## Density, mean nearest-neighbour distance and band gap for a set of crystals that contain cadmium

For 15 crystals that contain cadmium, density, mean nearest-neighbour distance and band gap were computed with Quantum ESPRESSO at the PBEsol level and are collected below. The mean atomic mass is not a calculated result but follows from the formula.

```
crystal,structure,density (g/cm³),mean atomic mass (u),mean nearest-neighbour distance (Å),band gap (eV)
CdIr4,R-3m,19.76,176.3,2.694,0.00
CdRh,NiAs type,9.20,107.7,2.592,0.00
CdHg3S4,Pm-3m,8.66,105.3,2.723,0.00
NbCd2,Fddd,8.59,105.9,2.756,0.00
GaCd4CuO6,P2/m,7.83,56.6,2.118,0.00
ZnCdHg2Te4,Cm,6.88,136.2,2.738,0.00
CdCu2SnTe4,I-42m,6.11,108.6,2.620,0.00
Cd4Te3Se,P-4m2,5.78,113.9,2.755,0.49
Zn2Cd2TeSe3,P3m1,5.61,90.0,2.528,0.43
Cd2P3I,C2/c,5.27,74.1,2.452,1.05
ZnCdCu4Sn2S8,P-42m,4.79,57.9,2.316,0.00
ZnCd5S6,R3,4.77,68.3,2.439,1.16
MgZnCdSe3,P3m1,4.76,73.2,2.514,0.96
Sc4ZnCdO8,F-43m,4.68,34.7,2.073,3.03
MgSc4CdS8,F-43m,3.17,40.9,2.495,1.09
```

The data show a tendency for band gap to be smaller where density is higher. This does not hold for Cd4Te3Se and ZnCdCu4Sn2S8: Cd4Te3Se has the higher density (5.78 g/cm³ against 4.79 g/cm³), but its band gap is larger (0.49 eV against 0.00 eV).

With PBEsol, calculated band gaps tend to fall below measured values.